### Crystals that contain nickel: density and volume per atom

The density and volume per atom of 8 crystals that contain nickel are collected here. Each value is the result of a calculation with LDA in SIESTA 5.4.2.

```
crystal      structure  density (g/cm³)  volume per atom (Å³)
Li4Mn3NiO8        R-3m             4.95                  7.95
CoNi3Si2        P2_1/m             7.82                 10.31
ZnNi            P4/mmm             9.35                 11.02
Ni2Pd3PtSi3       Amm2            10.40                 12.70
Nb3Ni4WSi4          Pm             8.76                 12.79
ScZrNi3Ru3       P-4m2             9.63                 13.26
InNiPt2           C2/m            15.93                 14.69
In2NiAu           P2/m            10.63                 18.95
```

Where the density is higher, the volume per atom is mostly larger too. Not every crystal fits. ZnNi has the higher density (9.35 g/cm³, against 8.76 g/cm³ for Nb3Ni4WSi4) but the smaller volume per atom (11.02 Å³, against 12.79 Å³). The relation is simple: density is the mean atomic mass divided by the volume per atom. One u per Å³ corresponds to 1.6605 g/cm³. With LDA, volumes are usually a little too small, which makes densities a little too high.